Using the unnamed code with HSE06, we calculated the substitution energy, density of states near the Fermi level and distance to the site's neighbours of 12 carbon-doped crystals, and the results are collected in the table.

```
crystal  crystal structure                     defect  substitution energy (eV)  DOS within 0.4 eV of the Fermi level (states/eV per atom)  mean distance to neighbours (Å)
Mo5Si3              I4/mcm  C-doped, cell of 32 atoms                       3.2                                                       0.50                             2.47
Zr4O                   R-3  C-doped, cell of 30 atoms                       3.8                                                       0.43                             2.26
Zr3InN2           P6_3/mmc  C-doped, cell of 36 atoms                       1.3                                                       0.39                             2.28
V5S4                  I4/m  C-doped, cell of 27 atoms                       2.3                                                       0.38                             2.15
Hf5N4                 R-3m  C-doped, cell of 36 atoms                       1.0                                                       0.34                             2.26
Zr2InN            P6_3/mmc  C-doped, cell of 32 atoms                       1.1                                                       0.33                             2.27
RuO2              P4_2/mnm  C-doped, cell of 24 atoms                       4.2                                                       0.23                             1.89
MgCu2O3               Pmmn  C-doped, cell of 48 atoms                       6.1                                                       0.20                             1.98
Hf4InN3           P6_3/mmc  C-doped, cell of 48 atoms                       0.8                                                       0.18                             2.24
Sc3GeN2           P6_3/mmc  C-doped, cell of 36 atoms                       2.4                                                       0.18                             2.25
Nb4N5                 I4/m  C-doped, cell of 36 atoms                       1.5                                                       0.16                             2.14
YB6                  Pm-3m  C-doped, cell of 28 atoms                       1.5                                                       0.11                             1.64
```

C-doped Mo5Si3 has the largest distance to the site's neighbours in the table, at 2.47 Å, and C-doped YB6 the smallest, at 1.64 Å. Sorting by density of states near the Fermi level shows a tendency: the higher the density of states near the Fermi level, the larger the distance to the site's neighbours, with some departures. Consider C-doped RuO2 and C-doped Hf4InN3. Although the density of states near the Fermi level of C-doped RuO2 is higher (0.23 states/eV per atom against 0.18 states/eV per atom), its distance to the site's neighbours is smaller: 1.89 Å against 2.24 Å. Also against the trend: C-doped V5S4 has a higher density of states near the Fermi level than C-doped Zr2InN (0.38 states/eV per atom vs. 0.33 states/eV per atom) but a smaller distance to the site's neighbours (2.15 Å vs. 2.27 Å). Energies refer to neutral defects and to atoms exchanged with the pure elements.